This table holds longitudinal speed of sound, bulk modulus and formation energy of 18 crystals of space group Amm2. None of it is measured. I calculated everything with MACE-MPA-0 in MACE.

| crystal | longitudinal speed of sound (km/s) | bulk modulus (GPa) | formation energy (eV/atom) |
|---|---|---|---|
| FeCo2Mo3B3 | 7.3 | 312 | −0.3819 |
| Zr3Ta5N8 | 6.6 | 311 | −1.3030 |
| TiWMoSi3 | 6.8 | 219 | −0.3372 |
| Ni3Pd2PtSi3 | 5.2 | 181 | −0.6269 |
| Mn3Al2Re | 5.7 | 170 | −0.2618 |
| NiPt5SiGe3 | 4.2 | 169 | −0.4739 |
| BaSrZr2O6 | 6.5 | 136 | −3.3674 |
| KScZr2O6 | 6.3 | 121 | −3.1448 |
| LiGaNi3Cu3 | 4.8 | 120 | −0.1209 |
| TiAl4Co | 6.9 | 120 | −0.3425 |
| CaZn2CdO4 | 5.1 | 93 | −1.7744 |
| LaTaCoAu | 3.2 | 86 | −0.0449 |
| ScZrAg5Hg | 3.5 | 78 | −0.1100 |
| Sc3Hf3FeTe2 | 3.8 | 76 | −0.5407 |
| La2Ag3Pt3 | 3.0 | 73 | −0.5679 |
| Ag8SbAs3 | 3.3 | 73 | 0.0945 |
| AlGa3Sb2As2 | 4.3 | 53 | −0.2501 |
| BaZrSi2 | 4.3 | 48 | −0.3792 |

FeCo2Mo3B3 has the highest bulk modulus in the table, 312 GPa. BaZrSi2 has the lowest, 48 GPa. A higher bulk modulus tends to go with a higher longitudinal speed of sound, though not in every case.

Ni3Pd2PtSi3 and TiAl4Co go against this. Ni3Pd2PtSi3 has the higher bulk modulus (181 GPa against 120 GPa), yet its longitudinal speed of sound is lower: 5.2 km/s against 6.9 km/s. Mean bulk modulus: 75 GPa for the 3 crystals that contain silver, 148 GPa for the rest.